### Computed degree of spin polarisation near the Fermi level, maximum atomic spin moment, density of states near the Fermi level and Fermi velocity for crystals that contain ruthenium

The following table gives the degree of spin polarisation near the Fermi level, maximum atomic spin moment, density of states near the Fermi level and Fermi velocity of 8 crystals that contain ruthenium, as calculated with LDA in SIESTA. The atomic positions and cell shapes were taken from an earlier relaxation with PBEsol.

```
crystal   structure  degree of spin polarisation (%)  max. spin moment of an atom (μB)  DOS within 0.2 eV of the Fermi level (states/eV per atom)  mean Fermi velocity (×10⁵ m/s)
TiCoNiRu      F-43m                            44.98                               1.6                                                      1.010                            1.52
TaCoNiRu      F-43m                            77.61                               1.5                                                      1.028                            1.69
AlCoCuRu      I-4m2                            25.40                               1.0                                                      1.089                            2.06
AlCoCuRu      F-43m                            36.15                               0.9                                                      1.229                            2.68
CoNiRu2       P-6m2                             7.45                               0.8                                                      1.155                            3.33
CoNiRu2        R-3m                             2.33                               0.7                                                      1.343                            3.37
CoRu2Mo       P-6m2                             2.50                               1.0                                                      1.168                            3.52
CoIrRu2       P-6m2                             3.85                               1.0                                                      0.998                            4.25
```

- The Fermi velocity and the degree of spin polarisation near the Fermi level tended to move in opposite directions: where the Fermi velocity was higher, the degree of spin polarisation near the Fermi level was usually lower.
- An exception to this tendency was CoIrRu2: its Fermi velocity was higher than that of CoNiRu2 (R-3m) (4.25 ×10⁵ m/s against 3.37 ×10⁵ m/s), yet its degree of spin polarisation near the Fermi level was higher (3.85 % against 2.33 %).
- The Fermi velocity ranged from 1.52 ×10⁵ m/s for TiCoNiRu to 4.25 ×10⁵ m/s for CoIrRu2.